# Band gaps of crystals of four elements

What follows is a table of band gaps for 8 crystals of four elements, computed with PBEsol in GPAW. All calculations start from structures already relaxed with PBE. The column for mean atomic mass doesn't depend on the calculations at all, only on the formula.

| crystal | structure | band gap (eV) | mean atomic mass (u) |
|---|---|---|---|
| LaZrGa2Pb2 | Amm2 | 0.00 | 130.66 |
| Zn3GaPt3Sn | Amm2 | 0.00 | 121.23 |
| KZrAuS3 | Cmcm | 0.62 | 70.58 |
| Ti5NiGeSn | Amm2 | 0.00 | 61.17 |
| AlGa3In2N6 | Cm | 0.89 | 45.82 |
| Ti2TaVO8 | Immm | 0.00 | 37.97 |
| BaMgTi2O6 | Amm2 | 2.81 | 35.34 |
| Si2GeSnO8 | R3m | 3.00 | 31.29 |

There is a tendency for band gap and mean atomic mass to move in opposite directions: where the band gap is larger, the mean atomic mass is usually lower. An exception shows up with KZrAuS3, whose band gap of 0.62 eV is larger than that of Ti2TaVO8 (0.00 eV). Its mean atomic mass, 70.58 u, is nonetheless higher than the 37.97 u of Ti2TaVO8.